The table lists density, formation energy and volume per atom for 8 crystals of space group Pc, calculated with MACE-MPA-0 in MACE. The mean atomic mass is not a calculated result. It follows from the chemical formula.

<table>
<tr><th>crystal</th><th>mean atomic mass (u)</th><th>density (g/cm³)</th><th>formation energy (eV/atom)</th><th>volume per atom (Å³)</th></tr>
<tr><td>HfTiSe4</td><td>90.37</td><td>6.880</td><td>-1.0302</td><td>21.813</td></tr>
<tr><td>Zn2SiGeAs4</td><td>66.40</td><td>4.793</td><td>-0.1842</td><td>23.003</td></tr>
<tr><td>HfTiS4</td><td>59.10</td><td>5.271</td><td>-1.2699</td><td>18.620</td></tr>
<tr><td>HfTiO4</td><td>48.39</td><td>7.264</td><td>-3.4432</td><td>11.062</td></tr>
<tr><td>Li2MgSnS4</td><td>35.64</td><td>2.595</td><td>-1.0597</td><td>22.808</td></tr>
<tr><td>TaAsP4O10</td><td>33.73</td><td>3.703</td><td>-1.8367</td><td>15.126</td></tr>
<tr><td>AlGaSiO5</td><td>25.60</td><td>3.663</td><td>-2.7304</td><td>11.604</td></tr>
<tr><td>Na2ZnSiO4</td><td>25.43</td><td>3.218</td><td>-2.2808</td><td>13.123</td></tr>
</table>

Across the table, the volume per atom ranges from 11.062 Å³ for HfTiO4 to 23.003 Å³ for Zn2SiGeAs4. Where the formation energy is higher, the volume per atom is mostly larger as well. The tendency does not hold in every case. Compare HfTiSe4 and Li2MgSnS4: the former has the higher formation energy (-1.0302 eV/atom against -1.0597 eV/atom), but its volume per atom is smaller (21.813 Å³ against 22.808 Å³). The 4 crystals that contain oxygen have a mean volume per atom of 12.729 Å³, the remaining ones a mean of 21.561 Å³.